We ran PBEsol calculations in VASP for 15 crystals that contain niobium, and the table shows the resulting mean nearest-neighbour distance and density. Keep in mind that the mean atomic mass comes from the chemical formula, not from the calculations.

```
crystal        structure  mean nearest-neighbour distance (Å)  mean atomic mass (u)  density (g/cm³)
CsNbWO6             Imma                                2.064                    56              6.0
HfTi2NbO8           Pmmm                                1.995                    41              6.1
LiNb2O4           spinel                                1.948                    37              5.6
LiNbF3              R-3c                                1.929                    31              4.6
Nb2CoNiSi2          R-3m                                2.382                    60              6.6
HfNb5CN5            P4mm                                2.170                    60              9.3
TaNbSi2C4           P3m1                                1.955                    47              6.5
TaNbPN                P1                                2.287                    80              9.9
Ta2Nb2CN2           Pmm2                                2.155                    84             11.8
Li2NbSbO6            R-3                                1.972                    32              5.1
TaNbCr4            F-43m                                2.565                    80              9.9
NbNO                C2/m                                1.928                    41              5.1
NbNi                Pmma                                2.610                    76              9.1
Sr4Sc2TaNbO12     I4/mmm                                2.128                    45              5.7
Ti2Ta2NbC5           R3m                                2.187                    61              9.6
```

Looking at mean nearest-neighbour distance and mean atomic mass side by side, most crystals with a larger mean nearest-neighbour distance also show a higher mean atomic mass. The trend does not hold for Nb2CoNiSi2 and Ta2Nb2CN2. Nb2CoNiSi2 has a larger mean nearest-neighbour distance than Ta2Nb2CN2 (2.382 Å and 2.155 Å). Its mean atomic mass of 60 u is still lower than the 84 u of Ta2Nb2CN2. Li2NbSbO6 and NbNO form another exception. The mean nearest-neighbour distance of Li2NbSbO6 is 1.972 Å and that of NbNO is 1.928 Å, so Li2NbSbO6 has the larger mean nearest-neighbour distance of the two. Its mean atomic mass, however, is lower: 32 u for Li2NbSbO6 against 41 u for NbNO. For Ta2Nb2CN2 and Sr4Sc2TaNbO12 the mean nearest-neighbour distance is almost the same (2.155 Å versus 2.128 Å), yet the mean atomic mass of Ta2Nb2CN2 is 84 u and that of Sr4Sc2TaNbO12 is 45 u. The largest mean nearest-neighbour distance in this set belongs to NbNi (2.610 Å). The smallest belongs to NbNO (1.928 Å).